Films that contain molybdenum: mean nearest-neighbour distance and surface energy

The table lists 16 films that contain molybdenum. For each, it gives the mean nearest-neighbour distance and surface energy. All values were calculated with PET-MAD-S 1.6 in UPET 0.3.1.

```
crystal         crystal structure    film  mean nearest-neighbour distance (Å)  surface energy (J/m²)
In2MoO6(001)             P4_2/mnm  14.4 Å                                1.959                   1.44
TiRuMo2N2(100)               Imm2   8.3 Å                                2.070                   1.93
ZrMoN2(11-20)               P-6m2   6.0 Å                                2.090                   1.84
TaMoN2(10-10)               P-3m1  10.0 Å                                2.119                   1.82
W2MoSi6(110)                 Fmmm   3.9 Å                                2.373                   2.57
MoP(11-20)                WC type   4.8 Å                                2.384                   2.36
NbMoAs2(010)               P2_1/m   5.2 Å                                2.486                   1.72
WMoSi4(100)                  C2/m   3.9 Å                                2.496                   2.09
Ti2MoSi6(001)                C222  19.4 Å                                2.535                   1.93
MoSiGe(100)                  Cmmm   9.3 Å                                2.562                   1.81
WMo4(010)                    Fmmm   4.4 Å                                2.568                   2.94
W5Mo(010)                    Cmmm   4.5 Å                                2.607                   3.36
IrMo(100)                    Pmma  13.4 Å                                2.643                   2.82
NbAlMo(11-20)                P3m1   6.8 Å                                2.652                   2.43
Nb2W2Mo(100)                 C2/m  19.4 Å                                2.673                   2.85
TaMo(010)                    Cmmm  11.7 Å                                2.732                   2.64
```

The top value of the surface energy belongs to W5Mo(010): 3.36 J/m². The bottom value belongs to In2MoO6(001): 1.44 J/m². The mean nearest-neighbour distance tends to follow the surface energy. Crystals whose surface energy is higher mostly have a mean nearest-neighbour distance that is larger. Not every pair fits. W2MoSi6(110) has the higher surface energy, 2.57 J/m² compared with 1.81 J/m² for MoSiGe(100). Its mean nearest-neighbour distance, 2.373 Å, is smaller than the 2.562 Å of MoSiGe(100). TaMoN2(10-10) and MoSiGe(100) have nearly the same surface energy: 1.82 J/m² and 1.81 J/m². Their mean nearest-neighbour distance differs clearly: 2.119 Å and 2.562 Å. Averages help here. The 5 crystals that contain tungsten reach a mean surface energy of 2.76 J/m². The rest give a mean of 2.07 J/m².